Using GPAW 26.7.0, the density, formation energy and volume per atom were calculated at the PBE level for 9 crystals that contain gallium, and the values are summarised in the following table. Unlike the other columns, the mean atomic mass is obtained from the formula rather than from the calculations.

```
crystal            density (g/cm³)  mean atomic mass (u)  formation energy (eV/atom)  volume per atom (Å³)
AlGaFe2F10 (C2/m)              3.7                  28.5                     -2.5215                  12.9
AlGa3S6 (Cm)                   3.6                  42.9                     -0.6978                  19.8
Li4GaBSb2 (R-3m)               4.2                  44.0                      0.0077                  17.3
Al2Ga2AsP3 (Amm2)              3.4                  45.2                     -0.4889                  21.7
GaAlAs2 (F-43m)                4.3                  61.6                     -0.4137                  23.8
Ga3AlAs4 (Cm)                  4.7                  67.0                     -0.3693                  23.9
Ga3SbAsP (P3m1)                4.8                  72.8                     -0.2587                  25.0
GaIn2As3 (P6_3mc)              5.3                  87.4                     -0.2497                  27.6
Hf8Al3Ga (P422)               10.7                 131.5                     -0.3006                  20.4
```

- Values of the volume per atom range from 12.9 Å³ for AlGaFe2F10 to 27.6 Å³ for GaIn2As3.
- The volume per atom and the mean atomic mass broadly increase together across the table.
- Ga3AlAs4 and Hf8Al3Ga depart from this pattern: with 23.9 Å³ against 20.4 Å³, Ga3AlAs4 has the larger volume per atom, yet its mean atomic mass of 67.0 u is lower than the 131.5 u found for Hf8Al3Ga.
- The 5 crystals that contain arsenic have a mean volume per atom of 24.4 Å³, compared with 17.6 Å³ for the remainder.